Crystals that contain fluorine: computed band gap on the k-point mesh, formation energy and maximum atomic spin moment

The table below lists the band gap on the k-point mesh, formation energy and maximum atomic spin moment of 15 crystals that contain fluorine, calculated with PBE+U in VASP. Gaps under 0.1 eV are given as zero.

```
crystal            gap on the k-point mesh (eV)  formation energy (eV/atom)  max. spin moment of an atom (μB)
TlCo5F12 (Cmmm)                             0.0                      -2.273                               2.8
Rb2MnCu3F10 (P-1)                           0.5                      -2.382                               4.6
VNiAgF6 (P321)                              1.9                      -2.405                               1.9
Cs2KNiF6 (Fm-3m)                            2.6                      -2.675                               2.3
NaMn2TlF7 (Imm2)                            0.6                      -2.761                               4.6
Ca3CoO4F (I4/mcm)                           1.7                      -2.868                               3.0
K3Mn2CoF9 (P-1)                             3.4                      -2.894                               4.7
Cr3SbF12 (Im-3m)                            1.5                      -2.901                               2.9
Li2CrCdF7 (Ima2)                            3.6                      -2.905                               2.9
NaVOF3 (C2/m)                               2.9                      -2.923                               1.1
Rb2VInF6 (P-1)                              2.5                      -2.925                               1.9
RbCr2F7 (P2/m)                              3.5                      -3.062                               2.9
K2NaV3F12 (R-3m)                            2.0                      -3.208                               1.9
BaSrNiF6 (Aea2)                             3.9                      -3.449                               1.8
BaSrCoF6 (Aea2)                             3.3                      -3.559                               2.8
```

- Where a crystal has a higher formation energy than another, its band gap on the k-point mesh is in most cases smaller.
- An exception is found for K3Mn2CoF9 and K2NaV3F12: K3Mn2CoF9 has the higher formation energy of the two (-2.894 eV/atom against -3.208 eV/atom), yet its band gap on the k-point mesh is larger (3.4 eV against 2.0 eV).
- Of all entries, BaSrNiF6 has the largest band gap on the k-point mesh, at 3.9 eV, while TlCo5F12 has the smallest band gap on the k-point mesh, at 0.0 eV.